### Comparison of crystals of three elements by calculated transverse speed of sound and elastic constant C44

Listed below are the transverse speed of sound and elastic constant C44 of 13 crystals of three elements, as calculated with MACE-MPA-0 in MACE 0.3.16.

```
crystal,structure,transverse speed of sound (km/s),C44 (GPa)
Ga2In5Sb7,R3m,1.87,16.3
YAsO3,R3m,2.35,18.1
Zn6Te5Se,P31m,2.00,18.2
MgSiN2,P3m1,3.78,25.2
AlCoAg,P3m1,2.24,34.5
Sc3InB,Pm-3m,3.44,44.7
AlGa8Ni6,R-3,3.03,60.7
Sc6In2O,Fm-3m,3.17,61.5
Fe3PdN,Pm-3m,2.89,73.6
TiVFe2,P4/mmm,3.40,86.9
Nb3W2Mo,P3m1,2.57,111.8
W2Si3Ge,I4_1md,4.15,164.9
ReMo2O9,P-3m1,4.48,167.4
```

Crystals with a higher transverse speed of sound tend to have a higher elastic constant C44 as well. The tendency does not hold for MgSiN2 and Nb3W2Mo. With a transverse speed of sound of 3.78 km/s, MgSiN2 exceeds Nb3W2Mo (2.57 km/s), but its elastic constant C44, 25.2 GPa, is lower than that of Nb3W2Mo, 111.8 GPa. The elastic constant C44 is highest for ReMo2O9 (167.4 GPa) and lowest for Ga2In5Sb7 (16.3 GPa).